Computed band gaps of selected crystals of two elements

GPAW calculations at the LDA+SOC level gave the band gaps of 9 crystals of two elements shown in the table. The crystal structures had been relaxed with PBE+D3(BJ) before these calculations. The mean atomic mass depends only on the formula and is therefore not a calculated result.

```
crystal            mean atomic mass (u)  band gap (eV)
BaCl2 (Pnma)                      69.41            4.7
BaCl2 (CdI2 type)                 69.41            4.6
BaCl2 (P-62m)                     69.41            4.2
SbBr3 (R-3)                       90.37            2.0
HfS2 (CdI2 type)                  80.87            0.7
ZrS2 (CdI2 type)                  51.78            0.5
PdTe2 (CdI2 type)                120.54            0.0
WAs2 (I4/mmm)                    111.23            0.0
HfSe2 (CdI2 type)                112.14            0.0
```

Crystals with a higher mean atomic mass mostly have a smaller band gap. The trend is broken by BaCl2 (Pnma) and ZrS2. With 69.41 u, BaCl2 (Pnma) has a higher mean atomic mass than ZrS2 with 51.78 u, but the band gap of BaCl2 (Pnma) (4.7 eV) is larger than that of ZrS2 (0.5 eV). Averaged over the 3 crystals that contain chlorine, the band gap is 4.5 eV, compared with 0.5 eV for the remaining crystals.